Below, the lattice parameter a and net spin moment per atom are listed for 8 crystals with the spinel structure. These values were obtained from calculations with PBE+U in VASP.

```
crystal,a (Å),net moment per atom (μB)
GaFe2O4,8.468,1.3
Fe2CoO4,8.516,1.0
Ti2MnO4,8.651,0.5
Ni2CuO4,8.282,0.1
Ga2CoO4,8.462,0.0
VHg2O4,9.428,0.0
MnAl2O4,8.300,0.0
ZnFe2O4,8.539,0.0
```

The mean net spin moment per atom is 0.8 μB among the 3 crystals that contain iron and 0.1 μB among the others. When the crystals are compared by net spin moment per atom and by lattice parameter a, no clear connection between the two is found.